Calculated density, mean nearest-neighbour distance and lattice parameter c of crystals of the CdI2 type that contain aluminium

For 7 crystals of the CdI2 type that contain aluminium, the density, mean nearest-neighbour distance and lattice parameter c given below were calculated with PBEsol, using GPAW.

| crystal | density (g/cm³) | mean nearest-neighbour distance (Å) | c (Å) |
|---|---|---|---|
| Al2In | 4.8 | 2.90 | 7.47 |
| Al2Ga | 4.1 | 2.85 | 7.04 |
| ZnAl2 | 4.2 | 2.75 | 6.67 |
| Al2Pt | 9.0 | 2.61 | 6.23 |
| Al2Cu | 4.5 | 2.55 | 6.17 |
| Al2Ni | 4.6 | 2.46 | 6.05 |
| Al2Co | 4.7 | 2.44 | 6.08 |

Where the mean nearest-neighbour distance is larger, the lattice parameter c is mostly larger too. Al2Ni departs from this tendency: its mean nearest-neighbour distance is larger than that of Al2Co (2.46 Å against 2.44 Å), yet its lattice parameter c is smaller (6.05 Å against 6.08 Å). Al2In has the largest lattice parameter c in the table, 7.47 Å. The smallest value, 6.05 Å, belongs to Al2Ni.